MS2 calculations in VASP give the density, minimum direct gap, mean nearest-neighbour distance and formation energy shown below for 10 crystals of three elements.

| crystal | structure | density (g/cm³) | minimum direct gap (eV) | mean nearest-neighbour distance (Å) | formation energy (eV/atom) |
|---|---|---|---|---|---|
| YScO3 | P3m1 | 4.91 | 4.444 | 2.1775 | −3.663 |
| YAlO3 | P3m1 | 4.53 | 3.400 | 1.9554 | −3.195 |
| ScNbO4 | P-4m2 | 5.24 | 2.253 | 2.0383 | −3.041 |
| KNbO3 | P4mm | 4.52 | 2.476 | 2.1219 | −2.552 |
| Si2GeO6 | C2 | 3.19 | 5.147 | 1.6340 | −2.485 |
| ScGaN2 | Pmmn | 5.67 | 1.890 | 2.1317 | −1.058 |
| YGaN2 | R3m | 5.27 | 1.334 | 2.0244 | −0.848 |
| Zn2SeS | P6_3mc | 4.77 | 1.884 | 2.3627 | −0.711 |
| ZnCdSe2 | P-4m2 | 5.46 | 1.145 | 2.5101 | −0.603 |
| In4SbP3 | P-43m | 5.04 | 0.331 | 2.6056 | −0.139 |

The minimum direct gap spans from 0.331 eV for In4SbP3 to 5.147 eV for Si2GeO6. Crystals whose formation energy is higher tend to have a smaller minimum direct gap.

Compared with YAlO3, Si2GeO6 has a higher formation energy (−2.485 eV/atom, −3.195 eV/atom) and still a larger minimum direct gap (5.147 eV, 3.400 eV). Averaged over the 5 crystals that contain oxygen, the minimum direct gap is 3.544 eV. For the rest it is 1.317 eV.